Table: net spin moment per atom, volume per atom and degree of spin polarisation near the Fermi level of crystals of four elements

Runs in VASP with PBEsol gave the net spin moment per atom, volume per atom and degree of spin polarisation near the Fermi level of the 7 crystals of four elements listed in the table.

```
crystal,structure,net moment per atom (μB),volume per atom (Å³),degree of spin polarisation (%)
HfCrNO,R3m,0.2,10.20,95.67
ErMnCoSi2,I-4m2,0.9,14.61,82.97
MnFe2CoB4,Pm,0.5,7.78,63.60
Sr2VAsO6,P4/mmm,0.1,11.60,63.25
Co2NiPd3Si3,Pm,0.1,12.41,22.78
Mn2Cu2GeSb,Pmm2,0.9,14.66,3.92
MnSnBiN,P3m1,1.0,21.21,2.38
```

Crystals with a larger volume per atom mostly had a lower degree of spin polarisation near the Fermi level. Against this tendency, the degree of spin polarisation near the Fermi level of ErMnCoSi2 (82.97 %) was higher than that of Sr2VAsO6 (63.25 %), even though ErMnCoSi2 had the larger volume per atom (14.61 Å³ against 11.60 Å³). The volume per atom was largest for MnSnBiN (21.21 Å³) and smallest for MnFe2CoB4 (7.78 Å³).